This table holds lattice parameter c, Fermi velocity, mean nearest-neighbour distance and lattice parameter b of 8 crystals of space group Pmmm that contain tungsten. Each value is a PBEsol result from SIESTA 5.4.2.

```
crystal  c (Å)  mean Fermi velocity (×10⁵ m/s)  mean nearest-neighbour distance (Å)  b (Å)
TaVW2     4.45                             5.1                               2.7177  4.436
TaW2Mo    4.51                             7.7                               2.7458  4.479
TiTaW2    4.54                             4.5                               2.7441  4.485
TaNbW2    4.55                             6.5                               2.7738  4.528
ZrWSi2    4.60                             5.4                               2.6293  3.932
CoNiW2    5.28                             3.9                               2.6191  3.690
TiAl2W    5.48                             4.2                               2.7055  4.125
TaRu2W    5.76                             4.2                               2.7231  3.627
```

Sorting by Fermi velocity brings out an inverse trend. A higher Fermi velocity generally means a smaller lattice parameter c. Against the trend, TaNbW2 has a higher Fermi velocity than TaVW2, 6.5 ×10⁵ m/s against 5.1 ×10⁵ m/s, and a lattice parameter c that is larger, 4.55 Å against 4.45 Å. TaW2Mo has the highest Fermi velocity in the table, 7.7 ×10⁵ m/s. CoNiW2 has the lowest, 3.9 ×10⁵ m/s.